# Data set on crystals that contain antimony, with longitudinal speed of sound, Grüneisen parameter, mean nearest-neighbour distance and entropy at 298 K

The table lists longitudinal speed of sound, Grüneisen parameter, mean nearest-neighbour distance and entropy at 298 K for 11 crystals that contain antimony, all calculated with PBEsol in VASP.

| crystal | structure | longitudinal speed of sound (km/s) | Grüneisen parameter at 300 K | mean nearest-neighbour distance (Å) | entropy at 298 K (J/(K·mol of atoms)) |
|---|---|---|---|---|---|
| Al3Sb2P | Imm2 | 5.310 | 0.5 | 2.4749 | 29 |
| NiCuSb2 | P-3m1 | 4.447 | 1.9 | 2.5640 | 38 |
| Ga3Sb2As | I-4m2 | 4.263 | 0.8 | 2.5652 | 37 |
| GaAlSb2 | I-42d | 4.362 | 0.6 | 2.6549 | 36 |
| Mg2Cu2SnSb | P-4m2 | 4.708 | 1.7 | 2.6632 | 34 |
| AlIn2Sb3 | I-4m2 | 3.831 | 0.6 | 2.7512 | 41 |
| Sc2SbP | P4/mmm | 5.594 | 1.8 | 2.7769 | 31 |
| Lu3YPt4Sb4 | P-43m | 4.012 | 1.8 | 2.7943 | 40 |
| K4Mg4SbP3 | I4mm | 4.658 | 1.2 | 2.9092 | 33 |
| K2Mg2SbP | Imma | 4.135 | 1.2 | 2.9533 | 36 |
| LaAgSb2 | P4/nmm | 3.847 | 1.8 | 3.0045 | 44 |

The entropy at 298 K ranged from 29 J/(K·mol of atoms) for Al3Sb2P to 44 J/(K·mol of atoms) for LaAgSb2. On the whole, a higher longitudinal speed of sound went with a lower entropy at 298 K in this table. NiCuSb2 and K2Mg2SbP did not fit the tendency. NiCuSb2 had the higher longitudinal speed of sound, 4.447 km/s against 4.135 km/s, and still the higher entropy at 298 K, 38 J/(K·mol of atoms) against 36 J/(K·mol of atoms).